## Results for crystals of two elements: minimum direct gaps

We calculate the minimum direct gaps of 7 crystals of two elements with G0W0@PBE, using ABINIT 10.8.3, and collect the results in the table below. Before these calculations, we relax the crystal structures with LDA. Unlike the other columns, the mean atomic mass results from the formula alone.

\begin{tabular}{lrr}
\hline
crystal & minimum direct gap (eV) & mean atomic mass (u) \\
\hline
ZnO (wurtzite) & 2.041 & 41 \\
Cu2Se (Pn-3m) & 2.063 & 69 \\
SnO2 (P4\_2/nmc) & 2.266 & 50 \\
WO3 (ReO3 type) & 2.329 & 58 \\
K2S (antifluorite) & 4.602 & 37 \\
TiO2 (Fd-3m) & 5.633 & 27 \\
GeO2 (Fd-3m) & 5.897 & 35 \\
\hline
\end{tabular}

GeO2 has the largest minimum direct gap in the table (5.897 eV), and ZnO has the smallest minimum direct gap (2.041 eV). The table shows a tendency for the minimum direct gap to decrease as the mean atomic mass increases. A case that does not fit is the comparison of WO3 (mean atomic mass 58 u, minimum direct gap 2.329 eV) with ZnO (mean atomic mass 41 u, minimum direct gap 2.041 eV), where the higher mean atomic mass is accompanied by a larger minimum direct gap.